In the table that follows, 11 crystals of space group P6/mmm are listed together with their formation energy and maximum zone-centre phonon frequency without LO shift, as calculated with PBEsol in the unnamed code.

| crystal | formation energy (eV/atom) | max. phonon at Γ, no LO shift (cm⁻¹) |
|---|---|---|
| ScNbB4 | −0.96 | 831 |
| LaIr3Si2 | −0.95 | 437 |
| LaPd2Si3 | −0.72 | 357 |
| ZrCo6Si6 | −0.69 | 513 |
| ThPd2H2 | −0.57 | 1362 |
| SrPt6B2 | −0.53 | 647 |
| LaTiAl4 | −0.35 | 374 |
| HfAl2 | −0.34 | 403 |
| ThCd2 | −0.20 | 148 |
| SrCu5 | −0.04 | 256 |
| Cu2W | 0.35 | 272 |

The maximum zone-centre phonon frequency without LO shift and the formation energy are broadly related in the opposite sense, a higher maximum zone-centre phonon frequency without LO shift usually going with a lower formation energy. Comparison of ThPd2H2 with LaIr3Si2 shows a departure from this pattern. The maximum zone-centre phonon frequency without LO shift of ThPd2H2 is higher (1362 cm⁻¹ compared with 437 cm⁻¹), whereas its formation energy is higher (−0.57 eV/atom compared with −0.95 eV/atom). A similar exception is presented by SrPt6B2 relative to LaPd2Si3. The maximum zone-centre phonon frequency without LO shift of SrPt6B2 is higher (647 cm⁻¹ against 357 cm⁻¹), while its formation energy is higher, with −0.53 eV/atom compared with −0.72 eV/atom. The highest formation energy in the table is found for Cu2W (0.35 eV/atom), and the lowest formation energy for ScNbB4 (−0.96 eV/atom).